**Densities of crystals of two elements**

The densities shown here for 14 crystals of two elements are calculated values. The unnamed code was used, with revPBE+D3(BJ) as the method. Unlike the other columns, the mean atomic mass follows directly from the formula.

```
crystal              density (g/cm³)  mean atomic mass (u)
AlNi (CsCl type)                 6.2                    43
Nb3Sn (Pm-3n)                    9.3                    99
AlAs (zinc blende)               3.8                    51
WC (WC type)                    15.9                    98
RbBr (rock salt)                 3.3                    83
Be2C (antifluorite)              2.6                    10
ScAs (rock salt)                 5.1                    60
NaBi (P4/mmm)                    7.3                   116
SnSb (rock salt)                 7.2                   120
CO2 (I-42d)                      3.1                    15
GaAs (wurtzite)                  5.3                    72
TiCo (CsCl type)                 7.1                    53
NaI (rock salt)                  3.8                    75
GaP (zinc blende)                4.2                    50
```

Crystals with a higher density tend to have a higher mean atomic mass as well. An exception is found for AlNi and RbBr: the density of AlNi is higher (6.2 g/cm³ against 3.3 g/cm³), yet its mean atomic mass is lower (43 u against 83 u).

Although the atoms of RbBr are heavier on average, RbBr has the lower density. The explanation lies in the volume per atom, which is 42.02 Å³ for RbBr and 11.45 Å³ for AlNi. Density being mass per volume, the extra room more than makes up for the higher mass. For WC, a density of 15.9 g/cm³ is calculated, which is the highest in the table. The lowest density is that of Be2C, 2.6 g/cm³. A nearly equal density (7.2 g/cm³ and 7.1 g/cm³) does not imply a similar mean atomic mass, as is seen for SnSb and TiCo, with 120 u and 53 u.